Below are 10 crystals that contain aluminium. Their minimum direct gap, mean nearest-neighbour distance, formation energy and effective electron mass come from r2SCAN calculations carried out in VASP.

```
crystal            minimum direct gap (eV)  mean nearest-neighbour distance (Å)  formation energy (eV/atom)  electron mass (mₑ)
AlAsO4 (P3_121)                      4.975                                1.693                       -2.21               0.502
TaNbAl2O8 (C2)                       3.389                                1.843                       -3.13               3.489
AlAgO2 (P6_3/mmc)                    3.017                                1.964                       -2.23               0.519
AlGaIn2N4 (Cm)                       1.121                                1.965                       -0.60               0.136
AlGaIn6N8 (P3m1)                     0.685                                2.008                       -0.37               0.082
YSc2AlN4 (R-3m)                      1.694                                2.230                       -1.85               0.292
AlCuSeS (P-4)                        1.937                                2.324                       -0.86               0.195
Al5SbAsP3 (R3m)                      1.097                                2.411                       -0.57               0.339
Al4In2As3P3 (Cm)                     2.118                                2.430                       -0.56               0.341
AlGa4As5 (Imm2)                      1.232                                2.453                       -0.49               0.069
```

Crystals with a larger effective electron mass mostly have a lower formation energy. For Al4In2As3P3 and AlCuSeS, the effective electron mass is 0.341 mₑ and 0.195 mₑ, and the formation energy is -0.56 eV/atom and -0.86 eV/atom. Here the crystal with the larger effective electron mass has the higher formation energy, against the tendency. The 3 crystals that contain oxygen have a mean formation energy of -2.52 eV/atom, the others one of -0.76 eV/atom.

Calculations of this kind do not show whether all of these crystals can be made. Some of them exist only on paper.